Results for crystals that contain antimony: volume per atom, formation energy and density

Calculations with PBE+D4 in VASP were carried out for 9 crystals that contain antimony. The table gives the resulting volume per atom, formation energy and density. The mean atomic mass is obtained from the composition and does not depend on the calculations.

```
crystal          structure  mean atomic mass (u)  volume per atom (Å³)  formation energy (eV/atom)  density (g/cm³)
NaLi2Sb            Heusler                    40                  19.4                      −0.555            3.398
AlSb           zinc blende                    74                  29.1                      −0.077            4.239
AlSb                  Pa-3                    74                  26.4                      −0.001            4.686
NaSr3SbO6             R-3c                    46                  14.7                      −2.452            5.162
AlSb             NiAs type                    74                  22.9                       0.029            5.385
Na2Sr6BiSbO12          R-3                    50                  15.1                      −2.333            5.461
BiSb5Te5Se            P3m1                   128                  30.7                      −0.134            6.921
Bi2Sb4Te5Se           P3m1                   135                  31.1                      −0.156            7.207
BiSb                  P2/m                   165                  32.4                       0.011            8.463
```

- At the two ends of the range in volume per atom are NaSr3SbO6, with 14.7 Å³, and BiSb, with 32.4 Å³.
- As a rule, the crystals whose mean atomic mass is higher are also those whose volume per atom is larger. The tendency is not without exceptions.
- The tendency does not hold for NaSr3SbO6 and NaLi2Sb: with 46 u the mean atomic mass of NaSr3SbO6 is higher than the 40 u of NaLi2Sb, while the volume per atom of NaSr3SbO6, 14.7 Å³, is smaller than that of NaLi2Sb, 19.4 Å³.
- Dividing the table into the 3 crystals that contain sodium and the remainder gives mean volumes per atom of 16.4 Å³ and 28.8 Å³, respectively.